In the table that follows, each of 14 crystals of space group Amm2 is listed with its volume per atom, density and formation energy, as calculated in VASP 6.6.1 with BEEF-vdW.

| crystal | volume per atom (Å³) | density (g/cm³) | formation energy (eV/atom) |
|---|---|---|---|
| La2AlSi | 27.4 | 5.1 | −0.5862 |
| La2ZnSi | 26.8 | 5.8 | −0.5191 |
| La2InSi | 29.6 | 5.9 | −0.5467 |
| La2SiGe | 26.5 | 5.9 | −0.7566 |
| CdAu2GeS4 | 24.5 | 6.0 | −0.1483 |
| BaSrCu2Ge6 | 21.6 | 6.1 | −0.3225 |
| Ti2Pd3MoGe3 | 15.9 | 8.5 | −0.4346 |
| Ti2TaPd3Ge3 | 16.1 | 9.4 | −0.5102 |
| W2Si3Ge | 14.1 | 10.3 | −0.1792 |
| W2SiGe3 | 15.0 | 11.3 | 0.0425 |
| TaNbN2 | 10.8 | 11.6 | −1.0321 |
| Nb2PtW | 17.0 | 13.8 | −0.1656 |
| PtWMo2 | 15.8 | 15.0 | −0.0376 |
| PtRu2W | 14.9 | 16.1 | −0.0576 |

The volume per atom and the density tend to move in opposite directions: where the volume per atom is larger, the density is usually lower. One exception is Nb2PtW compared with W2Si3Ge. Its volume per atom of 17.0 Å³ exceeds the 14.1 Å³ of W2Si3Ge, while its density of 13.8 g/cm³ is higher than the 10.3 g/cm³ of W2Si3Ge. The larger volume per atom of Nb2PtW would by itself lower its density, yet Nb2PtW is still denser than W2Si3Ge. What makes the difference is that its atoms are heavier on average, 141 u against 87 u, and since density is mean atomic mass divided by volume per atom, this is enough to reverse the order. The crystals Ti2TaPd3Ge3 and PtWMo2 have nearly the same volume per atom, 16.1 Å³ and 15.8 Å³, yet their density differs clearly: 9.4 g/cm³ against 15.0 g/cm³. The volume per atom is largest for La2InSi, at 29.6 Å³, and smallest for TaNbN2, at 10.8 Å³. If we split the table, the 4 crystals that contain lanthanum come to a mean volume per atom of 27.6 Å³, and the remaining ones to 16.6 Å³.